Calculated formation energy, density and volume per atom of crystals of space group Pnma

For 15 crystals of space group Pnma we list here the formation energy, density and volume per atom, which were obtained from calculations with MACE-MPA-0, carried out in MACE 0.3.16. Of the quantities in the table, only the mean atomic mass is not a calculated result, being given by the formula of each crystal.

```
crystal  formation energy (eV/atom)  mean atomic mass (u)  density (g/cm³)  volume per atom (Å³)
TlAgTe                      −0.2412                   147             8.28                 29.42
Ba2CdS3                     −1.6157                    81             4.60                 29.08
LaLuS3                      −2.1551                    82             5.62                 24.23
YCu                         −0.2520                    76             5.77                 21.95
ZrGe                        −0.8220                    82             7.19                 18.91
Li2MgP                      −0.5308                    17             1.74                 16.51
MoGe2                       −0.1316                    80             8.27                 16.15
MgCuP                       −0.4284                    40             4.37                 15.06
NiGe                        −0.3058                    66             7.95                 13.72
ZnSeO4                      −1.0645                    35             4.30                 13.42
LaTiO3                      −3.3824                    47             6.23                 12.52
VCoSi                       −0.5912                    46             6.34                 12.05
Ni2Si                       −0.5553                    48             7.35                 10.95
ZnAl2O4                     −2.6278                    26             4.52                  9.62
MgGeO3                      −2.1833                    29             5.06                  9.52
```

The volume per atom broadly follows the mean atomic mass, so that crystals whose mean atomic mass is higher tend to have a volume per atom that is larger too. The tendency does not hold everywhere. Compared with Li2MgP, Ni2Si has the higher mean atomic mass (48 u against 17 u) but a volume per atom that is smaller, 10.95 Å³ against 16.51 Å³.

Among these crystals the volume per atom is largest for TlAgTe, at 29.42 Å³, and smallest for MgGeO3, at 9.52 Å³. Among the 4 crystals that contain oxygen, the volume per atom is 11.27 Å³ on average, while the remaining crystals give a mean of 18.91 Å³.